## A computational survey of volume per atom, band gap and density in crystals of space group Cm

For 10 crystals of space group Cm, the volume per atom, band gap and density were determined by calculation. The method was PBEsol and the code was VASP. The mean atomic mass listed in the table is obtained from the composition alone and not from the calculations.

```
crystal   volume per atom (Å³)  band gap (eV)  density (g/cm³)  mean atomic mass (u)
RbBr                      35.1           3.93             3.91                  82.7
Al3Ga5N8                  11.0           2.65             5.11                  33.9
ScGa7N8                   11.7           2.14             5.71                  40.3
MgZn3O4                   11.8           1.24             4.99                  35.6
Ga3InP4                   21.4           1.13             4.35                  56.0
SnO                       18.4           0.39             6.09                  67.4
Si7C                      17.2           0.00             2.52                  26.1
CoPt9Ir6                  14.4           0.00            21.36                 185.5
PbTeI6                    37.5           0.00             6.06                 137.0
NbSb                      21.4           0.00             8.34                 107.3
```

On the whole, the data show a positive tendency, with a higher mean atomic mass mostly found alongside a higher density. One exception is Al3Ga5N8 relative to RbBr. The density is 5.11 g/cm³ for Al3Ga5N8 and 3.91 g/cm³ for RbBr, but the mean atomic mass of Al3Ga5N8, 33.9 u, is lower than the 82.7 u of RbBr. The lower density of RbBr relative to Al3Ga5N8, despite its heavier atoms, arises entirely from its larger volume per atom (35.1 Å³ against 11.0 Å³). SnO and PbTeI6 have nearly the same density (6.09 g/cm³ and 6.06 g/cm³) but clearly different values of the mean atomic mass (67.4 u and 137.0 u). CoPt9Ir6 shows the highest density of the set (21.36 g/cm³). At the other end lies Si7C, with 2.52 g/cm³. It is well established that PBEsol tends to underestimate band gaps relative to experiment.